Using MACE with MACE-MPA-0, the elastic constant C12 and longitudinal speed of sound were computed for 15 crystals of space group R3c. The table below summarises the results. The mean atomic mass did not come from the calculations. It was obtained directly from the formula of each crystal.

| crystal | mean atomic mass (u) | C12 (GPa) | longitudinal speed of sound (km/s) |
|---|---|---|---|
| CuSiO3 | 27.93 | 199 | 8.3 |
| ScAlO3 | 23.99 | 160 | 8.9 |
| AlFeO3 | 26.16 | 156 | 8.2 |
| MgSiO3 | 20.08 | 152 | 10.1 |
| GdGaO3 | 54.99 | 147 | 5.1 |
| MnSnO3 | 44.33 | 145 | 6.6 |
| MgTiO3 | 24.03 | 117 | 8.2 |
| NaTaO3 | 50.39 | 66 | 5.7 |
| NaNbO3 | 32.78 | 66 | 5.9 |
| NaBiO3 | 55.99 | 63 | 4.6 |
| Ag3PO3 | 57.51 | 55 | 3.7 |
| InBiC3N6 | 40.35 | 48 | 4.6 |
| ScInC3N6 | 25.44 | 44 | 6.2 |
| LiBiO3 | 52.78 | 41 | 4.5 |
| Ag3AsO3 | 63.79 | 33 | 3.1 |

On the whole, where the longitudinal speed of sound was higher, the mean atomic mass was lower. One exception was CuSiO3, whose longitudinal speed of sound of 8.3 km/s was higher than the 6.2 km/s of ScInC3N6, while its mean atomic mass, 27.93 u, was higher than that of ScInC3N6, 25.44 u.